Crystals that contain manganese: maximum atomic spin moments

What follows is a table of maximum atomic spin moments for 9 crystals that contain manganese, computed with PBE in CP2K. Before these runs, all structures were relaxed with rev-vdW-DF2. The column for mean atomic mass doesn't depend on the calculations at all, only on the formula.

| crystal | structure | max. spin moment of an atom (μB) | mean atomic mass (u) |
|---|---|---|---|
| NbMnS4 | Amm2 | 2.8 | 46 |
| Mn3Te4 | R-3m | 3.7 | 96 |
| Mn3GeO4 | Cm | 4.6 | 38 |
| MnPS3 | C2/m | 4.6 | 36 |
| TiMnI6 | R3 | 4.7 | 108 |
| MnPO3 | P4mm | 3.8 | 27 |
| Mn2GePbO6 | P4mm | 2.8 | 49 |
| NbMnBr6 | P-31m | 4.5 | 78 |
| MnFeSe2 | P-4m2 | 2.3 | 67 |

Of all entries, TiMnI6 shows the largest maximum atomic spin moment, 4.7 μB, and MnFeSe2 the smallest, 2.3 μB. In this table, mean atomic mass and maximum atomic spin moment don't appear to be related in any clear way.